**Density of states near the Fermi level, volume per atom and lattice parameter b across a set of crystals of space group Pm that contain silicon**

The workflow computed density of states near the Fermi level, volume per atom and lattice parameter b for 7 crystals of space group Pm that contain silicon. It used vdW-DF-cx as the method and SIESTA as the program. The results are collected in the following table.

| crystal | DOS within 0.2 eV of the Fermi level (states/eV per atom) | volume per atom (Å³) | b (Å) |
|---|---|---|---|
| TiNi3Si3Ge | 0.6 | 13.37 | 3.01 |
| ZrTi3Si4 | 0.3 | 15.51 | 3.68 |
| TiPd3Si3Ge | 0.5 | 15.26 | 3.11 |
| CoPtIr2Si4 | 0.3 | 13.92 | 3.36 |
| CoPd2PtSi4 | 0.3 | 14.11 | 3.42 |
| Zr3HfSi4 | 0.3 | 17.38 | 3.78 |
| TiPt3Si3Ge | 0.6 | 15.75 | 3.60 |

As a rule, the lattice parameter b is larger in crystals whose volume per atom is larger. The tendency does not hold for every pair. For TiPd3Si3Ge, the volume per atom is larger than for CoPtIr2Si4 (15.26 Å³ and 13.92 Å³), but the lattice parameter b is smaller (3.11 Å and 3.36 Å). Of the crystals in the table, 3 contain germanium. Their mean lattice parameter b is 3.24 Å. For the rest the mean is 3.56 Å. Going down the group in the series TiNi3Si3Ge 3.01 Å, TiPd3Si3Ge 3.11 Å, TiPt3Si3Ge 3.60 Å, the lattice parameter b increases at every step.